The values in the table were not taken from experiment but calculated with AM05 in SIESTA 5.4.2: they gave the ionisation energy, electron affinity and band gap of 8 films that contain silicon. We took the crystal structures as previously relaxed with r2SCAN.

| crystal | crystal structure | film | ionisation energy (eV) | electron affinity (eV) | band gap (eV) |
|---|---|---|---|---|---|
| SiO2(001) | C2/c | 3.4 Å | 8.416 | 3.516 | 4.9 |
| Y2Si2O7(010) | P2_1/c | 10.8 Å | 6.170 | 1.808 | 4.4 |
| SiGeO4(001) | P2_1/c | 4.7 Å | 7.815 | 3.563 | 4.3 |
| ZnSiAsP(010) | Cc | 3.9 Å | 5.469 | 4.170 | 1.3 |
| Si2Ge3Sn(010) | Imm2 | 6.1 Å, H-capped | 4.135 | 3.045 | 1.1 |
| SiGe2(101) | I4_1/amd | 11.6 Å, H-capped | 4.248 | 3.165 | 1.1 |
| Si3Sn(100) | C2/m | 9.9 Å, H-capped | 4.556 | 3.599 | 1.0 |
| Ti2Pt2SiGe(11-20) | R3m | 10.4 Å | 3.883 | 3.732 | 0.2 |

When the crystals were compared by ionisation energy and by band gap, a higher ionisation energy was mostly matched by a larger band gap. This did not hold for Si3Sn(100) and Si2Ge3Sn(010). Although the ionisation energy was higher for Si3Sn(100) (4.556 eV) than for Si2Ge3Sn(010) (4.135 eV), the band gap of Si3Sn(100) (1.0 eV) was smaller than that of Si2Ge3Sn(010) (1.1 eV).

The largest band gap in the table belonged to SiO2(001), at 4.9 eV, while Ti2Pt2SiGe(11-20) had the smallest band gap, at 0.2 eV. Averaged over the 3 crystals that contain oxygen, the band gap was 4.5 eV. The remaining crystals averaged 0.9 eV.